Each row of the table is one of 15 crystals of space group Immm that contain carbon, and the columns give the lattice parameter b, shear modulus and lattice parameter a. All values come from calculations with PET-MAD-S 1.6, run in UPET 0.3.1.

```
crystal  b (Å)  shear modulus (GPa)   a (Å)
Hf3CN2   4.564               156.62  3.2254
TaNb2C3  4.478               124.86  3.1718
Ta2NbC3  4.466               137.79  3.1610
Ti2VC3   4.284               163.97  3.0276
Hf2VCN2  4.396               138.73  3.1564
Hf4WC5   4.563               166.54  3.2353
Ta2VC3   4.386               159.33  3.0897
NbV2C3   4.310               144.44  3.0279
Zr3CN2   4.630               154.91  3.2735
HfTa2C3  4.513               145.58  3.1914
Nb2VC3   4.405               158.06  3.1055
ZrHf4C5  4.656               171.54  3.2931
Nb3CN2   4.418               116.22  3.1193
Ta3V2C5  4.369               161.17  3.0837
TaV2C3   4.294               130.96  3.0217
```

The lattice parameter a does not follow the shear modulus in any clear way here. Of all crystals in the table, ZrHf4C5 has the highest shear modulus (171.54 GPa) and Nb3CN2 the lowest (116.22 GPa).